Calculations with MACE-MPA-0 in MACE 0.3.16 supplied the defect formation energy, maximum shift of a host atom and outward shift of the neighbours of the 20 point defects in crystals that contain nickel shown in the table.

| crystal | crystal structure | defect | defect formation energy (eV) | max. shift of a host atom (Å) | mean outward shift of neighbours (Å) |
|---|---|---|---|---|---|
| CoNi | P4/mmm | Co-on-Ni antisite, cell of 32 atoms | 0.0 | 0.01 | 0.00 |
| MnNi3 | Cu3Au type | Ni-on-Mn antisite, cell of 32 atoms | 0.2 | 0.03 | -0.03 |
| CoNiPt2 | Cmmm | Ni vacancy, cell of 31 atoms | 1.2 | 0.04 | -0.02 |
| FeNiB2 | Amm2 | Fe-on-Ni antisite, cell of 24 atoms | -0.5 | 0.04 | -0.01 |
| VNiSi | half-Heusler | Ni-on-V antisite, cell of 24 atoms | 0.6 | 0.06 | 0.06 |
| Ni3Si | P4/mmm | Ni vacancy (site 2 of 2), +2% biaxial strain in the (001) plane, cell of 31 atoms | 0.7 | 0.07 | -0.04 |
| Ni3S4 | Fd-3m | Ni vacancy (4-fold site), cell of 27 atoms | 1.2 | 0.08 | 0.08 |
| TaNiSi | half-Heusler | Ni-on-Ta antisite, cell of 24 atoms | 0.7 | 0.08 | 0.06 |
| Zr2NiPdSn2 | R3m | Pd-on-Zr antisite (10-fold site), cell of 24 atoms | 2.2 | 0.10 | -0.03 |
| SrGa2NiPt | P4/nmm | Ni-on-Ga antisite (4-fold site), cell of 30 atoms | 1.1 | 0.10 | -0.01 |
| AlNi | R-3m | Ni-on-Al antisite, +1.6% biaxial strain in the (0001) plane, cell of 32 atoms | 1.2 | 0.11 | -0.04 |
| Ni6Pt2Si3Ge | Pm | Ni vacancy (site 1 of 6), cell of 23 atoms | 0.8 | 0.12 | -0.04 |
| NiPtSiGe | Pm | Ge vacancy (8-fold site), cell of 31 atoms | 1.1 | 0.17 | -0.04 |
| TiNiSi4 | R-3m | Ti-on-Si antisite (10-fold site), cell of 24 atoms | 0.0 | 0.22 | 0.02 |
| NiPt3Si4 | Pm | Pt vacancy (site 3 of 3), cell of 31 atoms | 1.9 | 0.24 | -0.11 |
| ZrZnNi4 | F-43m | Ni-on-Zr antisite, cell of 24 atoms | 3.1 | 0.24 | -0.06 |
| ZrNi2 | cubic Laves | Ni-on-Zr antisite, cell of 24 atoms | -1.4 | 0.30 | -0.04 |
| SrNi2As2 | I4/mmm | As vacancy, +3% biaxial strain in the (001) plane, cell of 24 atoms | 1.4 | 0.57 | 0.56 |
| Co3Ni3As4P2 | Cm | Ni-on-As antisite (site 3 of 4), cell of 24 atoms | 1.3 | 0.73 | 0.20 |
| LuNiP | half-Heusler | Lu vacancy, cell of 23 atoms | 0.5 | 0.97 | -0.97 |

Of all entries, the largest outward shift of the neighbours belongs to the As vacancy in SrNi2As2 (0.56 Å) and the smallest outward shift of the neighbours to the Lu vacancy in LuNiP (-0.97 Å). Across the table, the outward shift of the neighbours and the maximum shift of a host atom vary without a recognizable connection. All defects are treated as neutral. Their energies are given for exchange of atoms with the pure elements.